### A table of mean nearest-neighbour distance, net spin moment per atom and surface energy for films with (311) faces

The table below collects the mean nearest-neighbour distance, net spin moment per atom and surface energy for 7 films with (311) faces, computed with PBEsol in the unnamed code.

| crystal | crystal structure | film | mean nearest-neighbour distance (Å) | net moment per atom (μB) | surface energy (J/m²) |
|---|---|---|---|---|---|
| FeNi3(311) | Cu3Au type | 6.3 Å | 2.3754 | 1.22 | 2.85 |
| MnNi3(311) | Cu3Au type | 6.3 Å | 2.3978 | 1.33 | 2.83 |
| Co3Rh(311) | Cu3Au type | 6.5 Å | 2.3922 | 1.59 | 2.77 |
| Ni(311) | fcc | 9.4 Å | 2.3920 | 0.66 | 2.74 |
| AlNi3(311) | Cu3Au type | 5.3 Å | 2.4029 | 0.18 | 2.67 |
| GaFe3(311) | Cu3Au type | 4.3 Å | 2.3819 | 1.77 | 2.36 |
| MoO2(311) | fluorite | 8.9 Å | 1.9882 | 0.66 | 1.99 |

There is no obvious connection in this table between the net spin moment per atom of a crystal and its surface energy. On average, the 4 crystals that contain nickel come to a net spin moment per atom of 0.85 μB, while the remaining crystals average 1.34 μB.